Take 13 crystals that contain palladium. Their formation energy, mean nearest-neighbour distance and density were worked out with PBE in VASP, and that is what the table shows. Some of these crystals exist only on paper, and calculations of this kind don't show whether all of them can be made.

| crystal | structure | formation energy (eV/atom) | mean nearest-neighbour distance (Å) | density (g/cm³) |
|---|---|---|---|---|
| NaCuPdH4 | I-4m2 | 0.055 | 1.84 | 4.531 |
| NiPdSi4 | P4/mmm | -0.259 | 2.40 | 5.157 |
| Pd4Se5S3 | R3 | -0.219 | 2.38 | 6.524 |
| Ni3PdSi3Ge | Pm | -0.442 | 2.34 | 6.833 |
| CoPdGe2 | P2_1 | -0.199 | 2.40 | 8.809 |
| TiZnPd2 | P4/mmm | -0.542 | 2.72 | 8.864 |
| Pd3Ru3Si2Ge | P-6 | -0.330 | 2.46 | 9.548 |
| Co3Ni3Pd2 | Pm | 0.078 | 2.50 | 9.636 |
| Pd5GePb | R3m | -0.160 | 2.58 | 10.803 |
| MnFePdPt | Pmmm | -0.169 | 2.69 | 11.853 |
| Pd2Ir2SiGe | P3m1 | -0.321 | 2.49 | 12.722 |
| HfPd3 | P6_3/mmc | -0.871 | 2.82 | 12.831 |
| Hf2Pd | I4/mmm | -0.519 | 2.89 | 13.146 |

The mean nearest-neighbour distance and the density go the same way on the whole, in that the larger the one, the higher the other, as a rule rather than without fail. The tendency does not hold for every pair. TiZnPd2 has the larger mean nearest-neighbour distance (2.72 Å against 2.49 Å for Pd2Ir2SiGe), yet its density of 8.864 g/cm³ is lower than that of Pd2Ir2SiGe, at 12.722 g/cm³. We see the same kind of exception again with NiPdSi4 and Ni3PdSi3Ge. Here NiPdSi4 has the larger mean nearest-neighbour distance, 2.40 Å against 2.34 Å for Ni3PdSi3Ge, so you might expect its density to follow, but the density of NiPdSi4 is lower, at 5.157 g/cm³ compared with 6.833 g/cm³. If you run down the column, Hf2Pd has the largest mean nearest-neighbour distance at 2.89 Å, and NaCuPdH4 has the smallest at 1.84 Å.